The values in the table are computed ones: the maximum zone-centre phonon frequency without LO shift, mean nearest-neighbour distance and formation energy of 8 crystals of space group P-6m2 that contain iridium, from SevenNet-l3i5 runs in SevenNet 0.13.0. Unlike the other columns, the mean atomic mass needs no calculation. It follows from the formula.

```
crystal     max. phonon at Γ, no LO shift (cm⁻¹)  mean nearest-neighbour distance (Å)  formation energy (eV/atom)  mean atomic mass (u)
SrIr2PbO6                                 693.29                                2.204                      -1.108                 77.53
FeNiIr2                                   400.69                                2.542                       0.007                124.74
Cr6PdIr                                   298.58                                2.501                       0.019                 76.33
Mn2CoIrGe2                                264.64                                2.452                      -0.222                 84.38
Pd2IrRuGe2                                242.54                                2.569                      -0.188                108.56
PdIrRe6                                   221.09                                2.700                      -0.146                176.99
Ti6PdIr                                   211.81                                2.808                      -0.410                 73.23
Ir6GePb                                   156.71                                2.728                       0.273                179.14
```

Crystals with a larger mean nearest-neighbour distance tend to have a lower maximum zone-centre phonon frequency without LO shift, though this is not a strict rule. An example that breaks the trend is FeNiIr2, which has a larger mean nearest-neighbour distance than Mn2CoIrGe2 (2.542 Å and 2.452 Å) but a maximum zone-centre phonon frequency without LO shift that is higher (400.69 cm⁻¹ and 264.64 cm⁻¹). Sorted from the largest mean nearest-neighbour distance to the smallest mean nearest-neighbour distance, the list starts with Ti6PdIr at 2.808 Å and ends with SrIr2PbO6 at 2.204 Å.